**Distance to the site's neighbours and change in volume per atom for point defects in crystals that contain ruthenium**

The table lists the distance to the site's neighbours and change in volume per atom of 9 point defects in crystals that contain ruthenium, calculated with r2SCAN in VASP 6.6.1.

```
crystal  crystal structure                      defect  mean distance to neighbours (Å)  change in volume (%)
Ru2B3             P6_3/mmc                     5.56% C                           1.8104                 −0.17
RuSi             CsCl type  Ag-doped, cell of 32 atoms                           2.6028                  1.65
RhRu7                P-6m2                    14.3% Mn                           2.6058                 −2.52
Al2PtRu            Heusler                    6.25% Ga                           2.6096                  0.21
AlRu             CsCl type                    12.5% Nb                           2.6358                  2.52
TiRu             CsCl type                      25% Zn                           2.6373                 −2.38
RuRe2B2             P4/mbm                     12.5% W                           2.6493                  0.44
RhRu9                P-6m2                    2.78% Pd                           2.6950                  0.19
Al4RuMo               Cmmm  Ga-doped, cell of 36 atoms                           2.8504                  0.02
```

Knowing the distance to the site's neighbours says little here about the change in volume per atom.